**Computed Poisson's ratio and Debye temperature for a set of crystals of space group Cmmm**

This step of the workflow collects the Poisson's ratio and Debye temperature of 16 crystals of space group Cmmm, each calculated with PET-OMat-S using UPET 0.3.1.

| crystal | Poisson's ratio | elastic Debye temperature (K) |
|---|---|---|
| MnAu5 | 0.4211 | 148.42 |
| TaNb | 0.4389 | 172.63 |
| In3Ni2Au | 0.3329 | 242.48 |
| Al3Pt5 | 0.3219 | 315.37 |
| VSnS4 | 0.3099 | 353.63 |
| Ta3WO8 | 0.3110 | 451.99 |
| TaCrO4 | 0.3063 | 523.55 |
| ZrHf2VN4 | 0.2769 | 528.10 |
| Cr5Co | 0.2792 | 530.74 |
| Zr2HfN3 | 0.2714 | 544.62 |
| Hf2TiVN4 | 0.2711 | 549.71 |
| NbWSi4 | 0.2076 | 578.97 |
| ZrHfTi2N4 | 0.2755 | 619.26 |
| ThFeB4 | 0.1997 | 649.36 |
| NbV3C4 | 0.2187 | 842.73 |
| Sc3AlN4 | 0.2158 | 875.83 |

Looking at the Poisson's ratio column, TaNb comes out on top with 0.4389 and ThFeB4 at the bottom with 0.1997. Across most of the table, the crystals with a higher Debye temperature are the ones with a lower Poisson's ratio. This does not hold for ZrHfTi2N4 and Hf2TiVN4. Although ZrHfTi2N4 has the higher Debye temperature of the two (619.26 K against 549.71 K), its Poisson's ratio is higher, at 0.2755 against 0.2711. The comparison of NbV3C4 with NbWSi4 gives a further exception. Although NbV3C4 reaches a higher Debye temperature of 842.73 K, compared with 578.97 K for NbWSi4, its Poisson's ratio (0.2187) is higher than that of NbWSi4 (0.2076). If only the 3 crystals that contain tantalum are considered, the mean Poisson's ratio is 0.3521. The remaining crystals give a mean of 0.2771. Not every crystal considered here is necessarily one that can be made, and calculations like these do not settle the question. Some exist only on paper.